## Gap between filled and empty levels, outward shift of the neighbours and defect formation energy of point defects in crystals that contain sulfur, calculated values

The table lists the gap between filled and empty levels, outward shift of the neighbours and defect formation energy of 17 point defects in crystals that contain sulfur, calculated with PBEsol in GPAW.

```
crystal     crystal structure                                                                 defect  gap between filled and empty levels (eV)  mean outward shift of neighbours (Å)  defect formation energy (eV)
RuS2                     Pa-3                                           Ru vacancy, cell of 23 atoms                                       0.0                                 0.044                         3.700
HfSiS                  P4/nmm    Si vacancy, −1% biaxial strain in the (001) plane, cell of 23 atoms                                       0.0                                -0.020                         2.200
Na6LiAgS4                C2/m                             S vacancy (next to 1 Ag), cell of 23 atoms                                       1.3                                -0.392                         3.351
GeS                       R3m                                     Ge-on-S antisite, cell of 32 atoms                                       0.0                                -0.045                         1.114
SnSeS                     R3m                      Se-on-Sn antisite (site 2 of 2), cell of 24 atoms                                       0.4                                -0.039                         1.723
Zn2CdHgS4                P3m1                                           Hg vacancy, cell of 31 atoms                                       0.0                                -0.221                         2.349
Zn7HgTe2S6               P3m1                             Zn vacancy (site 1 of 7), cell of 47 atoms                                       0.0                                -0.056                         1.914
AgGaS2                  I-42d                                           Ag vacancy, cell of 31 atoms                                       0.0                                -0.153                         0.998
Al2SeS                      –            Al vacancy (next to 1 Al and 3 Se), sheet, cell of 35 atoms                                       0.0                                -0.715                         2.490
Zn5Se2S3                  R3m                       Se-on-S antisite (site 2 of 3), cell of 30 atoms                                       1.5                                 0.086                         0.328
AlGaS3                   C2/m             Al-on-S antisite (next to 1 Al and 3 Ga), cell of 30 atoms                                       0.0                                 0.137                         2.902
Ge3TeSeS                 P3m1                                    Te-on-Se antisite, cell of 24 atoms                                       0.2                                 0.077                         0.448
ZnS                      Imm2  S vacancy, +0.75% biaxial strain in the (110) plane, cell of 31 atoms                                       2.2                                -0.221                         2.184
Zn4TeSeS2                P3m1                      Zn-on-Te antisite (site 1 of 2), cell of 48 atoms                                       0.0                                -0.155                         2.644
PtS                  P4_2/mmc  Pt vacancy, +1.5% biaxial strain in the (001) plane, cell of 31 atoms                                       0.0                                 0.008                         2.279
WMo2S6                      –                              W-on-Mo antisite, sheet, cell of 36 atoms                                       1.7                                 0.002                         0.184
Ga2SeS                      –                             Ga-on-Se antisite, sheet, cell of 32 atoms                                       0.0                                 0.144                         3.269
```

The largest outward shift of the neighbours in the table belongs to the Ga-on-Se antisite in Ga2SeS (0.144 Å). The smallest belongs to the Al vacancy in Al2SeS (-0.715 Å). For these crystals, defect formation energy and outward shift of the neighbours vary largely independently of one another.

The defects considered are neutral. Their energies are given for exchange of atoms with the pure elements.